**A comparison of band gap and formation energy across crystals that contain strontium**

This section turns to 13 crystals that contain strontium, whose band gap and formation energy were computed with PBEsol as implemented in VASP and are listed in the table that follows.

| crystal | band gap (eV) | formation energy (eV/atom) |
|---|---|---|
| SrGa2Ag3 (P6/mmm) | 0.0 | -0.26 |
| SrInGe (Pnma) | 0.0 | -0.50 |
| Sr2NiMoSe6 (Fm-3m) | 0.0 | -0.71 |
| SrCu2O3 (Cmmm) | 0.0 | -1.40 |
| Sr2CuSO2 (Immm) | 0.0 | -1.73 |
| Sr2TaRuO6 (P4/mmm) | 0.0 | -2.56 |
| BaSrMo2O8 (I-4) | 3.8 | -2.63 |
| BaSr2Si6N2O12 (P-3) | 4.7 | -2.77 |
| SrHf2PbO6 (Fm-3m) | 3.1 | -3.05 |
| SrCaTi2O6 (P4/mmm) | 1.8 | -3.25 |
| Sr2HfSiO6 (Fm-3m) | 4.3 | -3.27 |
| SrSc2HfO6 (R32) | 2.8 | -3.33 |
| Sr3Hf2TiO9 (P-3m1) | 2.7 | -3.41 |

Looking across the table, the formation energy is mostly lower where the band gap is larger, even if this does not hold for every pair of crystals. BaSr2Si6N2O12 runs against this tendency: its band gap of 4.7 eV is larger than that of Sr3Hf2TiO9 (2.7 eV), yet its formation energy, -2.77 eV/atom, is higher than the -3.41 eV/atom found for Sr3Hf2TiO9.